Calculated maximum atomic spin moments of crystals that contain strontium

For 7 crystals that contain strontium, the table gives the maximum atomic spin moments as calculated with PBE. The calculations were run in Quantum ESPRESSO. No calculation is involved in the mean atomic mass, which is obtained from the formula.

```
crystal      structure  max. spin moment of an atom (μB)  mean atomic mass (u)
Sr2Fe2S2OF2     I4/mmm                               3.2                  45.0
Sr3Fe2NiO6      P4/mmm                               2.8                  44.1
BaSrZrMnO6        Pmmm                               2.5                  46.7
Ba3SrMn4O12      P-3m1                               2.5                  45.6
SrNbCrPbO6       F-43m                               2.3                  53.6
SrCo2AsP          Pmmn                               0.6                  62.3
SrCo2P2         I4/mmm                               0.4                  53.5
```

Of the crystals in the table, Sr2Fe2S2OF2 has the largest maximum atomic spin moment, at 3.2 μB, and SrCo2P2 has the smallest, at 0.4 μB. Across most of the table, the crystals with a higher mean atomic mass are the ones with a smaller maximum atomic spin moment. Sr3Fe2NiO6 and Sr2Fe2S2OF2 are one counterexample. The mean atomic mass of Sr2Fe2S2OF2 (45.0 u) is higher than that of Sr3Fe2NiO6 (44.1 u), but the maximum atomic spin moment of Sr2Fe2S2OF2 (3.2 μB) is larger than that of Sr3Fe2NiO6 (2.8 μB). Compare SrNbCrPbO6 and SrCo2P2: the mean atomic mass is nearly equal (53.6 u and 53.5 u), yet the maximum atomic spin moment differs clearly (2.3 μB and 0.4 μB).